Computed transverse speed of sound, minimum optical phonon frequency and estimated Vickers hardness for crystals that contain aluminium

This table lists 12 crystals that contain aluminium with their transverse speed of sound, minimum optical phonon frequency and estimated Vickers hardness. All values were calculated with PET-OMat-S in UPET.

| crystal | structure | transverse speed of sound (km/s) | min. optical phonon at Γ (cm⁻¹) | estimated Vickers hardness (GPa) |
|---|---|---|---|---|
| AlGa2As3 | R3 | 2.92 | 58.7 | 5.86 |
| Al5GaAs3P3 | Cm | 3.63 | 63.2 | 6.49 |
| AlGaInSb3 | P6_3mc | 2.16 | 23.8 | 3.49 |
| Al3In2As5 | R3m | 2.71 | 34.9 | 4.87 |
| AlIn2SbAs2 | Cm | 2.28 | 47.4 | 3.90 |
| Al4InP4N | R3m | 3.14 | 48.2 | 4.53 |
| AlIn4P5 | Imm2 | 2.84 | 56.5 | 5.16 |
| Al2In4Sb3P3 | P3m1 | 2.40 | 27.3 | 4.02 |
| Al6GaSb2As5 | R3m | 2.97 | 34.5 | 5.29 |
| Al7As5P2 | R3m | 3.56 | 42.2 | 6.25 |
| Al4PN3 | Pm | 5.42 | 166.8 | 13.07 |
| Al3As2P | Cmc2_1 | 3.63 | 78.8 | 6.38 |

As a tendency, transverse speed of sound and estimated Vickers hardness rise together. Entries with a higher transverse speed of sound generally show a higher estimated Vickers hardness. One exception is Al4InP4N: its transverse speed of sound is higher than that of AlGa2As3 (3.14 km/s against 2.92 km/s), yet its estimated Vickers hardness is lower, at 4.53 GPa against 5.86 GPa. At the top end of the transverse speed of sound range stands Al4PN3 with 5.42 km/s. The bottom end is AlGaInSb3 with 2.16 km/s. A mean transverse speed of sound of 2.59 km/s is found for the 6 crystals that contain indium, and one of 3.69 km/s for all others.

As with any set of calculations of this kind, it remains open whether every crystal can be made. Some are known only on paper.